**A table of c-axis Drude plasma energy, density and phonon-limited resistivity at 300 K for crystals that contain palladium**

In this example we look at 12 crystals that contain palladium. For each of them the table gives the c-axis Drude plasma energy, density and phonon-limited resistivity at 300 K, all calculated with PBEsol using the unnamed plane-wave code.

| crystal | structure | c-axis Drude plasma energy (eV) | density (g/cm³) | resistivity from phonons at 300 K (μΩ cm) |
|---|---|---|---|---|
| SrPdAs | P6_3/mmc | 1.41 | 6.45 | 40.1 |
| Pd3Mo | I4/mmm | 2.93 | 11.88 | 14.9 |
| V2Pd | P4/nmm | 2.99 | 8.53 | 22.6 |
| MgPd3 | I4/mmm | 3.49 | 9.54 | 12.7 |
| Ta3Pd2 | I4/mmm | 3.69 | 15.31 | 19.5 |
| InPd2Sb | P-6m2 | 4.55 | 9.43 | 14.5 |
| PdTeSe | P3m1 | 4.78 | 8.09 | 19.9 |
| In3Pd2 | P-3m1 | 4.78 | 9.44 | 9.1 |
| NiPdSi4 | P4/mmm | 5.84 | 5.32 | 19.2 |
| InCuPd2 | P4/mmm | 5.98 | 10.86 | 6.8 |
| CuPdSnSb | P3m1 | 6.01 | 8.86 | 10.7 |
| CdPd | WC type | 7.21 | 10.86 | 5.3 |

In most cases, the crystal with the higher c-axis Drude plasma energy of a pair is also the one whose phonon-limited resistivity at 300 K is lower, so one property tends to fall as the other rises. An exception can be found in PdTeSe and MgPd3. With 4.78 eV, PdTeSe has a higher c-axis Drude plasma energy than MgPd3 with 3.49 eV, yet its phonon-limited resistivity at 300 K (19.9 μΩ cm) is higher than the phonon-limited resistivity at 300 K of MgPd3 (12.7 μΩ cm).